The table lists the change in volume per atom, substitution energy and density of states near the Fermi level of 13 gallium-doped crystals that contain titanium, calculated with PBEsol in the unnamed code.

| crystal | crystal structure | defect | change in volume (%) | substitution energy (eV) | DOS within 0.4 eV of the Fermi level (states/eV per atom) |
|---|---|---|---|---|---|
| HfTi2VO8 | Cmm2 | Ga-doped, cell of 24 atoms | 1.12 | 3.5 | 0.218 |
| ZrTiSi2 | Pmn2_1 | Ga-doped, cell of 32 atoms | 0.56 | 0.6 | 0.386 |
| ZrHfTi2Si4 | P-1 | Ga-doped, cell of 32 atoms | 0.53 | 0.5 | 0.371 |
| TiSiGe | Fdd2 | Ga-doped, cell of 36 atoms | 0.62 | 0.4 | 0.383 |
| Ti2Si3Ge | P2 | Ga-doped, cell of 36 atoms | 0.18 | 0.3 | 0.385 |
| Ti8Si7Ge | C2/m | Ga-doped, cell of 32 atoms | 0.36 | 0.2 | 0.601 |
| TiAlCu2 | Heusler | Ga-doped, cell of 32 atoms | −0.13 | 0.2 | 0.466 |
| Ti2SiGe | C2/m | Ga-doped, cell of 28 atoms | 0.19 | 0.2 | 0.626 |
| TiNbAl12W2 | I4/mmm | Ga-doped, cell of 32 atoms | −0.15 | 0.1 | 0.322 |
| ZrTi3Si8 | Amm2 | Ga-doped, cell of 36 atoms | 0.38 | 0.1 | 0.274 |
| TiNbAl6 | C2/m | Ga-doped, cell of 24 atoms | −0.25 | 0.0 | 0.319 |
| TiV3Al2C2 | P3m1 | Ga-doped, cell of 32 atoms | −0.12 | −0.1 | 0.503 |
| Ti | hcp | Ga-doped, cell of 36 atoms | −0.50 | −1.2 | 1.245 |

A larger change in volume per atom generally went together with a higher substitution energy. Ga-doped ZrTi3Si8 was an exception when compared with Ga-doped Ti2Si3Ge. Its change in volume per atom was larger, 0.38 % against 0.18 %, and yet its substitution energy was lower, 0.1 eV against 0.3 eV.

Ga-doped HfTi2VO8 had the largest change in volume per atom in the table (1.12 %), and Ga-doped Ti had the smallest change in volume per atom (−0.50 %). Averaged over the 4 crystals that contain aluminium, the change in volume per atom was −0.16 %. For the remaining crystals the mean was 0.38 %.